# Calculated densities of states near the Fermi level across crystals that contain boron

Calculations with LAK in VASP 6.6.1 supply the densities of states near the Fermi level of the 9 crystals that contain boron gathered in the following table. Prior to the calculations, PBEsol was used to relax the crystal structures. Mean atomic masses are taken from the formula rather than from the calculations.

```
crystal    structure  mean atomic mass (u)  DOS within 0.2 eV of the Fermi level (states/eV per atom)
Ta2B          I4/mcm                124.24                                                       0.41
BSb3As4         Amm2                 84.47                                                       0.29
Ta2Nb2WB5       R-3m                 78.56                                                       0.23
BSbN2           P3m1                 40.15                                                       0.22
YNi2B2C       I4/mmm                 39.99                                                       0.46
GaB3As2N2        R3m                 35.00                                                       0.03
BaB2H2         P-3m1                 32.19                                                       0.02
NaInB2C2       P-3m1                 30.58                                                       0.18
CaTiB4C4        P4/m                 17.92                                                       0.13
```

Crystals with a higher density of states near the Fermi level mostly have a higher mean atomic mass as well. For YNi2B2C, the density of states near the Fermi level of 0.46 states/eV per atom exceeds the 0.29 states/eV per atom of BSb3As4, yet its mean atomic mass is lower, 39.99 u against 84.47 u, contrary to the trend. Another counterexample involves NaInB2C2 and GaB3As2N2. The density of states near the Fermi level of NaInB2C2 is higher, at 0.18 states/eV per atom against 0.03 states/eV per atom for GaB3As2N2, whereas its mean atomic mass, 30.58 u, is lower than that of GaB3As2N2, 35.00 u. Across the table, the density of states near the Fermi level is highest for YNi2B2C (0.46 states/eV per atom) and lowest for BaB2H2 (0.02 states/eV per atom).